This screening covered 11 crystals of space group R3m. Their minimum direct gap, formation energy and volume per atom were computed with optB88-vdW in CP2K 2026.2 and are collected in the table.

\begin{tabular}{lrrr}
\hline
crystal & minimum direct gap (eV) & formation energy (eV/atom) & volume per atom (Å³) \\
\hline
AlB4N5 & 4.366 & -1.224 & 6.856 \\
LiAgCl2 & 2.254 & -1.332 & 23.763 \\
MgPbS2 & 1.660 & -1.031 & 28.803 \\
Cd3PbS4 & 1.279 & -0.707 & 28.612 \\
Sc2GeS4 & 0.911 & -1.652 & 21.869 \\
BiSbTeSe2 & 0.375 & -0.244 & 31.327 \\
SnBiSbTe4 & 0.353 & -0.226 & 35.422 \\
GaInSeS & 0.323 & -0.607 & 26.378 \\
GeBiSbTe4 & 0.322 & -0.160 & 34.009 \\
Al6GaSbAs6 & 0.234 & -0.529 & 24.556 \\
AlGa4As5 & 0.167 & -0.390 & 23.967 \\
\hline
\end{tabular}

On the whole, the larger the volume per atom, the higher the formation energy. Compare MgPbS2 and AlGa4As5. The volume per atom of MgPbS2 (28.803 Å³) is larger than that of AlGa4As5 (23.967 Å³), but the formation energy of MgPbS2 (-1.031 eV/atom) is lower than that of AlGa4As5 (-0.390 eV/atom). Cd3PbS4 and Al6GaSbAs6 also go against the tendency: Cd3PbS4 has the larger volume per atom (28.612 Å³ against 24.556 Å³), yet its formation energy is lower than that of Al6GaSbAs6 (-0.707 eV/atom against -0.529 eV/atom). Although the volume per atom of LiAgCl2 (23.763 Å³) is close to that of AlGa4As5 (23.967 Å³), their formation energy differs clearly, at -1.332 eV/atom and -0.390 eV/atom. The 3 crystals that contain bismuth have a mean formation energy of -0.210 eV/atom, compared with -0.934 eV/atom for the rest.